Table of elastic constant C44, Fermi velocity and band gap for crystals that contain oxygen

The table lists the elastic constant C44, Fermi velocity and band gap of 7 crystals that contain oxygen, calculated with PBEsol in SIESTA 5.4.2.

| crystal | structure | C44 (GPa) | mean Fermi velocity (×10⁵ m/s) | band gap (eV) |
|---|---|---|---|---|
| CuO | wurtzite | 14.5 | 2.33 | 0.000 |
| AgAuO | P4/mmm | 3.6 | 7.63 | 0.000 |
| CdCoO2 | P4/mmm | 47.2 | 0.94 | 0.000 |
| SbO2 | fluorite | 35.4 | 3.73 | 0.000 |
| SnO2 | fluorite | 17.2 | 1.51 | 0.000 |
| SrCuO2 | P4/mmm | 59.5 | 6.59 | 0.000 |
| BiO2 | fluorite | 33.6 | 2.69 | 0.000 |

The highest elastic constant C44 belongs to SrCuO2, at 59.5 GPa. The lowest elastic constant C44 belongs to AgAuO, at 3.6 GPa. In this table, the elastic constant C44 and the Fermi velocity show no clear relation to each other.